Calculations with PBEsol in the unnamed plane-wave code were carried out for 7 point defects in crystals that contain bismuth. The table gives the resulting maximum shift of a host atom, maximum atomic spin moment and outward shift of the neighbours.

```
crystal     crystal structure                                             defect  max. shift of a host atom (Å)  max. spin moment of an atom (μB)  mean outward shift of neighbours (Å)
RuBi6O12                  R-3         O vacancy (next to 2 Bi), cell of 37 atoms                          0.309                               1.5                                   0.2
GaFe6Bi                 P-6m2         Fe vacancy (site 1 of 2), cell of 23 atoms                          0.204                               2.3                                   0.0
TiNiBi2Se6                 R3         Bi vacancy (site 2 of 2), cell of 29 atoms                          0.363                               0.9                                  -0.1
NbIr2BiS8                   –  Ir vacancy (site 2 of 2), sheet, cell of 35 atoms                          0.617                               0.1                                   0.1
Na3Bi                   Fm-3m                       Bi vacancy, cell of 31 atoms                          0.213                               0.0                                   0.0
ScFeBi2O6                  R3  Fe-on-Bi antisite (site 2 of 2), cell of 30 atoms                          0.327                               3.7                                  -0.2
BiFeO3                    R3c                        O vacancy, cell of 39 atoms                          0.268                               3.4                                   0.0
```

Comparing the maximum shift of a host atom with the maximum atomic spin moment across the table reveals no clear pattern.